**Silicon vacancies: maximum shift of a host atom and maximum gap near the Fermi level**

Included here are 6 silicon vacancies, each with its maximum shift of a host atom and maximum gap near the Fermi level. The calculations were carried out in GPAW at the PBEsol level.

<table>
<tr><th>crystal</th><th>crystal structure</th><th>defect</th><th>max. shift of a host atom (Å)</th><th>max. gap near the Fermi level (eV)</th></tr>
<tr><td>Si3N4</td><td>P31c</td><td>Si vacancy (site 1 of 2), cell of 27 atoms</td><td>1.08</td><td>2.63</td></tr>
<tr><td>Si5Ge</td><td>Pm</td><td>Si vacancy (site 10 of 10), cell of 23 atoms</td><td>0.82</td><td>0.35</td></tr>
<tr><td>Si3Ge</td><td>Amm2</td><td>Si vacancy (next to 1 Ge and 3 Si), +0.75% biaxial strain in the (11-20) plane, cell of 31 atoms</td><td>0.71</td><td>0.35</td></tr>
<tr><td>SiC</td><td>Cmc2_1</td><td>Si vacancy (site 1 of 2), +2% biaxial strain in the (11-20) plane, cell of 31 atoms</td><td>0.37</td><td>0.37</td></tr>
<tr><td>Si4SnC5</td><td>I-4</td><td>Si vacancy, cell of 29 atoms</td><td>0.23</td><td>0.56</td></tr>
<tr><td>Si3Ge3N8</td><td>Pm</td><td>Si vacancy (site 1 of 3), cell of 27 atoms</td><td>0.19</td><td>2.43</td></tr>
</table>

Within this table, maximum gap near the Fermi level and maximum shift of a host atom show no clear relationship. The largest maximum shift of a host atom in the table belongs to the Si vacancy in Si3N4 (1.08 Å), and the smallest to the Si vacancy in Si3Ge3N8 (0.19 Å).